Calculations with r2SCAN in GPAW gave the shear modulus and longitudinal speed of sound of 15 crystals of two elements, which are listed here. No calculation is involved in the mean atomic mass, which is determined by the formula.

\begin{tabular}{lrrrr}
\hline
crystal & structure & shear modulus (GPa) & longitudinal speed of sound (km/s) & mean atomic mass (u) \\
\hline
BP & zinc blende & 173 & 11.62 & 20.9 \\
Li2Se & antifluorite & 28 & 5.04 & 31.0 \\
CaCl2 & fluorite & 15 & 5.08 & 37.0 \\
AlNi & R-3m & 71 & 6.65 & 42.8 \\
MoSi2 & P6\_222 & 163 & 8.32 & 50.7 \\
TiZn3 & Cu3Au type & 48 & 5.05 & 61.0 \\
CdO & zinc blende & 15 & 4.44 & 64.2 \\
SiGe7 & Amm2 & 41 & 5.13 & 67.1 \\
CuSe & zinc blende & 12 & 3.97 & 71.3 \\
GaAs & NiAs type & 20 & 4.18 & 72.3 \\
HfAl2 & cubic Laves & 106 & 6.00 & 77.5 \\
LaS & rock salt & 42 & 5.04 & 85.5 \\
AlW & Cmmm & 89 & 5.34 & 105.4 \\
HfSe2 & Pca2\_1 & 41 & 4.17 & 112.1 \\
TaW & Imma & 90 & 4.55 & 182.4 \\
\hline
\end{tabular}

Where the longitudinal speed of sound is higher, the shear modulus is usually higher as well. The tendency does not hold for SiGe7 and TaW. Although SiGe7 has the higher longitudinal speed of sound, 5.13 km/s compared with 4.55 km/s, its shear modulus of 41 GPa is lower than the 90 GPa of TaW. The 3 crystals that contain selenium have a mean shear modulus of 27 GPa, the others one of 73 GPa.